Crystals of space group I-4m2 that contain oxygen compared by band gap and formation energy

The following table gathers the band gap and formation energy of 8 crystals of space group I-4m2 that contain oxygen. All values come from calculations with r2SCAN, carried out in GPAW 26.7.0.

| crystal | band gap (eV) | formation energy (eV/atom) |
|---|---|---|
| TaWO4 | 0.00 | −2.346 |
| SnAsO4 | 0.00 | −1.296 |
| SnBiO4 | 0.00 | −1.332 |
| ZrHfSiSnO8 | 4.25 | −2.951 |
| YNbO4 | 2.32 | −3.350 |
| NbSi2BiO8 | 1.14 | −2.451 |
| NbVBi2O8 | 2.91 | −2.142 |
| ScTaO4 | 3.23 | −3.450 |

The table suggests that the band gap generally runs against the formation energy: crystals whose formation energy is higher mostly have a band gap that is smaller. NbVBi2O8 is one case that doesn't fit. Its formation energy of −2.142 eV/atom is higher than the −2.451 eV/atom of NbSi2BiO8. Its band gap of 2.91 eV is larger than the 1.14 eV of NbSi2BiO8. Calculations of this type leave open whether all the crystals listed can be made, and some of them have so far existed only on paper.